# Calculated distance to the site's neighbours and substitution energy of point defects in crystals that contain antimony

The following table gives calculated values for the distance to the site's neighbours and substitution energy of 13 point defects in crystals that contain antimony. The calculations were carried out in the unnamed code with rVV10.

\begin{tabular}{lrrrr}
\hline
crystal & crystal structure & defect & mean distance to neighbours (Å) & substitution energy (eV) \\
\hline
Sb2AsS2 & C2/m & C-doped, cell of 30 atoms & 2.1059 & 3.057 \\
GeSb2Te2Se2 & – & As-doped, sheet, cell of 28 atoms & 2.7830 & 0.549 \\
Bi4Sb2Te9 & C2/m & Ge-doped, cell of 30 atoms & 3.1099 & 0.342 \\
SnSb2Te2Se2 & R3m & In-doped, cell of 28 atoms & 2.8156 & 0.155 \\
Bi4Sb2Te8S & C2/m & Sn-doped, cell of 30 atoms & 3.1385 & 0.144 \\
ScGe2SbTe5 & P3m1 & Al-doped, cell of 36 atoms & 2.9849 & 0.021 \\
Bi3SbTe5Se & R3m & S-doped, cell of 40 atoms & 2.8370 & -0.079 \\
Sb8Se3 & R-3m & S-doped, cell of 33 atoms & 2.7720 & -0.088 \\
GeBiSb3Se7 & P3m1 & Sn-doped, cell of 48 atoms & 2.9736 & -0.117 \\
Sb4Te3Se3 & C2/m & Pb-doped, cell of 30 atoms & 3.1786 & -0.332 \\
GeSb2Te3Se & R3m & Cl-doped, −1.5\% biaxial strain in the (0001) plane, cell of 28 atoms & 2.9665 & -0.376 \\
Ge2BiSbTe5 & R3m & Hf-doped, cell of 36 atoms & 2.9601 & -0.777 \\
InSbS & C2/m & O-doped, cell of 36 atoms & 2.1780 & -0.988 \\
\hline
\end{tabular}

The substitution energy does not follow the distance to the site's neighbours in any clear way here. Among these crystals, the substitution energy is highest for C-doped Sb2AsS2 and lowest for O-doped InSbS, with values of 3.057 eV and -0.988 eV respectively. We treat only neutral defects, and we compute their energies for atoms exchanged with the pure elements.